### Calculated formation energy, density and lattice parameter a for crystals with the cubic perovskite structure that contain oxygen

The values in this table are formation energy, density and lattice parameter a for 13 crystals with the cubic perovskite structure that contain oxygen, calculated in SevenNet at the SevenNet-l3i5+D3(BJ) level. The mean atomic mass column comes from the chemical formula alone, not from the calculations.

```
crystal	formation energy (eV/atom)	mean atomic mass (u)	density (g/cm³)	a (Å)
MgTiO3	-2.5579	24	3.58	3.819
CaTiO3	-3.1686	27	3.92	3.862
CaZrO3	-3.1284	36	4.19	4.141
SrTiO3	-3.2379	37	5.07	3.917
SrZrO3	-3.2708	45	5.18	4.175
CaSnO3	-2.1828	41	5.20	4.042
TiSnO3	-2.2505	43	5.89	3.926
BaTiO3	-3.1770	47	6.01	4.008
LaAlO3	-3.4290	43	6.55	3.785
KTaO3	-2.7418	54	6.90	4.010
SrHfO3	-3.4567	63	7.46	4.119
ScBiO3	-2.1332	60	7.58	4.045
PbTiO3	-2.3516	61	8.20	3.945
```

- The density is highest for PbTiO3, with 8.20 g/cm³, and lowest for MgTiO3, with 3.58 g/cm³.
- If you compare densities and mean atomic masses, the crystals with the higher densities mostly also have the higher mean atomic masses.
- TiSnO3 goes against this. Its density is higher than that of SrZrO3 (5.89 g/cm³ against 5.18 g/cm³), yet its mean atomic mass is lower (43 u against 45 u).
- Heavier atoms do not make SrZrO3 denser here, because they take up more room than those of TiSnO3: 14.551 Å³ per atom against 12.107 Å³. Density is mean atomic mass over volume per atom, and in this case the larger volume wins out.